The table lists the volume per atom and density of 7 crystals that contain fluorine, calculated with PBE in the unnamed code. The mean atomic mass is not calculated but follows from the formula.

```
crystal                    mean atomic mass (u)  volume per atom (Å³)  density (g/cm³)
SnBiF3 (cubic perovskite)                 76.94                 20.35              6.3
WF (R3m)                                 101.42                 16.24             10.4
RbGeF3 (cubic perovskite)                 43.02                 18.11              3.9
WCl4F2 (I4/mmm)                           51.95                 32.40              2.7
InBi2F3 (R-3m)                            98.30                 19.79              8.2
LiTlF3 (cubic perovskite)                 53.66                 11.76              7.6
Y3TaF2 (P-62m)                            80.94                 24.24              5.5
```

The highest density belongs to WF (10.4 g/cm³), the lowest density to WCl4F2 (2.7 g/cm³). A higher mean atomic mass tends to go with a higher density.

Y3TaF2 is an exception: its mean atomic mass is higher than that of LiTlF3 (80.94 u against 53.66 u), yet its density is lower (5.5 g/cm³ against 7.6 g/cm³). Density is mean atomic mass over volume per atom. For Y3TaF2 the volume per atom is 24.24 Å³, for LiTlF3 only 11.76 Å³, so Y3TaF2 is less dense despite its heavier atoms.